## Linear thermal expansion coefficient at 300 K, entropy at 298 K and density across a set of crystals that contain silicon

For 8 crystals that contain silicon, the table gives the linear thermal expansion coefficient at 300 K, entropy at 298 K and density obtained from PBEsol calculations in VASP.

| crystal | structure | linear thermal expansion at 300 K (×10⁻⁶/K) | entropy at 298 K (J/(K·mol of atoms)) | density (g/cm³) |
|---|---|---|---|---|
| MoSi3C4 | P3m1 | 2 | 13 | 4.3 |
| WSiC2 | P6_3mc | 3 | 19 | 8.5 |
| HfFeSi | Pnma | 7 | 27 | 10.3 |
| PtSi2 | fluorite | 8 | 27 | 8.7 |
| CaCu2Si2 | Fmmm | 13 | 28 | 4.7 |
| TaNiSi | half-Heusler | 7 | 29 | 10.1 |
| NbPtSi | Pnma | 8 | 30 | 11.7 |
| Pd2Si | antifluorite | 9 | 30 | 8.8 |

In general, a larger linear thermal expansion coefficient at 300 K goes with a higher entropy at 298 K in this table. With a linear thermal expansion coefficient at 300 K of 13 ×10⁻⁶/K, CaCu2Si2 exceeds NbPtSi (8 ×10⁻⁶/K) in this respect, yet the entropy at 298 K of CaCu2Si2, 28 J/(K·mol of atoms), is lower than that of NbPtSi, 30 J/(K·mol of atoms).